### Computed density and mean nearest-neighbour distance of crystals of three elements

Listed below are 13 crystals of three elements together with their density and mean nearest-neighbour distance. These quantities were computed with PET-MAD-S 1.6, and the calculations were run in UPET. The mean atomic mass requires no calculation of the crystal, since it is fixed by the chemical formula.

| crystal | density (g/cm³) | mean nearest-neighbour distance (Å) | mean atomic mass (u) |
|---|---|---|---|
| Nb6AlSn (Pm-3) | 8.0 | 2.651 | 87.89 |
| GaInSe3 (R32) | 5.9 | 2.620 | 84.29 |
| AlMoN2 (P-3m1) | 6.9 | 2.048 | 37.74 |
| Ag5Br4F (I4/mmm) | 6.1 | 2.583 | 87.80 |
| NaGaS2 (I-42d) | 2.9 | 2.404 | 39.21 |
| SiGe4Sn3 (P-43m) | 5.2 | 2.523 | 84.34 |
| CdGeB4 (Pmmm) | 5.8 | 2.064 | 38.05 |
| Ga3InP4 (I-42m) | 4.3 | 2.384 | 55.99 |
| SiSnPb3 (R3m) | 7.1 | 2.788 | 153.68 |
| NaScF4 (R-3m) | 3.3 | 2.122 | 23.99 |
| Ge2SiN4 (spinel) | 5.8 | 1.847 | 32.77 |
| ZrHf2C3 (P-3m1) | 10.5 | 2.331 | 80.71 |
| TiGe3O8 (P3m1) | 2.5 | 1.725 | 32.81 |

In general, the mean atomic mass tends to be higher where the mean nearest-neighbour distance is larger. One deviation concerns NaGaS2 and ZrHf2C3. The mean nearest-neighbour distance is larger for NaGaS2, at 2.404 Å against 2.331 Å, but the mean atomic mass of NaGaS2, 39.21 u, is lower than that of ZrHf2C3, 80.71 u. The mean nearest-neighbour distance ranges from 1.725 Å for TiGe3O8 to 2.788 Å for SiSnPb3.